We computed the band gap, effective electron mass and density of 15 crystals that contain yttrium with PBEsol in VASP. The values are listed below.

| crystal | structure | band gap (eV) | electron mass (mₑ) | density (g/cm³) |
|---|---|---|---|---|
| Y2Ni2SiTe | R3m | 0.34 | 0.5 | 6.47 |
| YSc4In2N7 | R3m | 0.68 | 0.5 | 5.89 |
| Y2AlGa3N6 | P3m1 | 1.04 | 0.3 | 6.35 |
| Y2In3N5 | R-3m | 1.17 | 0.2 | 7.44 |
| YAl2Ga3N6 | P-4m2 | 1.66 | 0.3 | 5.03 |
| Y2ScAlGa4N8 | P3m1 | 1.84 | 0.2 | 5.07 |
| YSc3B2N6 | Cm | 2.06 | 1.3 | 3.15 |
| Na3CaYTe4 | P-43m | 2.20 | 0.9 | 3.49 |
| Y2GaInO6 | P-6m2 | 2.28 | 0.4 | 5.78 |
| YAlGaN3 | P1 | 2.30 | 0.6 | 4.95 |
| YAlGaN3 | P2_1 | 2.34 | 0.6 | 4.95 |
| Y2WO6 | Ccce | 2.70 | 2.2 | 6.68 |
| La2YAlO6 | Fm-3m | 2.88 | 0.6 | 6.37 |
| LaYSiGeO7 | P1 | 4.33 | 0.5 | 4.71 |
| LuYAl2O6 | Imm2 | 4.46 | 0.8 | 6.87 |

For these crystals, the density and the effective electron mass appear to vary independently of each other.

The band gaps from PBEsol are, as a rule, smaller than measured band gaps. The calculations do not establish that every crystal listed can be made, and some of them exist only on paper.